# Calculated Young's modulus, volume per atom and elastic constant C13 of crystals of space group P4_2/mmc

This memo collects calculated Young's modulus, volume per atom and elastic constant C13 for 8 crystals of space group P4_2/mmc. The calculations were run with PBEsol in the unnamed code.

\begin{tabular}{lrrr}
\hline
crystal & Young's modulus (GPa) & volume per atom (Å³) & C13 (GPa) \\
\hline
LiPbP & 23.9 & 25.26 & 28.69 \\
LiPbAs & 23.0 & 27.21 & 26.66 \\
NiSe & 35.9 & 18.13 & 104.34 \\
TiPtMo2 & 243.3 & 15.27 & 143.61 \\
AlWMo2 & 347.7 & 14.99 & 127.09 \\
NiO & 157.3 & 9.58 & 177.55 \\
NbPtMo2 & 257.4 & 15.75 & 152.02 \\
LiPbN & 31.1 & 16.56 & 50.60 \\
\hline
\end{tabular}

In most cases, a higher elastic constant C13 goes together with a smaller volume per atom. Compare NbPtMo2 and AlWMo2: the elastic constant C13 is higher for NbPtMo2 (152.02 GPa as opposed to 127.09 GPa), yet the volume per atom of NbPtMo2 is larger, at 15.75 Å³ against 14.99 Å³. The largest volume per atom in the table belongs to LiPbAs (27.21 Å³), and the smallest belongs to NiO (9.58 Å³). For LiPbN 16.56 Å³, LiPbP 25.26 Å³, LiPbAs 27.21 Å³, where a single element moves down its group, the volume per atom goes up at each step. Splitting the table by whether the crystals contain lead gives 3 crystals with a mean volume per atom of 23.01 Å³, and a mean of 14.74 Å³ for the rest.